Results for films that contain oxygen: ionisation energy, band gap and electron affinity

The table below lists the ionisation energy, band gap and electron affinity of 6 films that contain oxygen, all calculated with PBE+D3(BJ) in CP2K 2026.2. We started from structures that had been relaxed with r2SCAN.

| crystal | crystal structure | film | ionisation energy (eV) | band gap (eV) | electron affinity (eV) |
|---|---|---|---|---|---|
| Zn2CuAs2O8(001) | P-1 | 6.3 Å | 7.78 | 2.1 | 5.672 |
| SrBiClO2(100) | Cmcm | 5.7 Å | 6.00 | 2.2 | 3.830 |
| Si2N2O(110) | Cmc2_1 | 14.2 Å | 6.70 | 3.7 | 2.966 |
| Mg2Ge3O8(100) | C2/m | 4.9 Å | 5.20 | 3.1 | 2.104 |
| Ca4P2O(100) | I4/mmm | 4.5 Å | 3.10 | 1.3 | 1.797 |
| K2O(110) | antifluorite | 9.0 Å | 2.47 | 1.1 | 1.363 |

As a rule of thumb for this set, the larger the electron affinity, the higher the ionisation energy, with some exceptions. An example that goes the other way: the electron affinity of SrBiClO2(100) (3.830 eV) is larger than that of Si2N2O(110) (2.966 eV), and still SrBiClO2(100) has a lower ionisation energy, 6.00 eV compared with 6.70 eV. Of all entries, K2O(110) has the smallest electron affinity and Zn2CuAs2O8(001) the largest, at 1.363 eV and 5.672 eV respectively.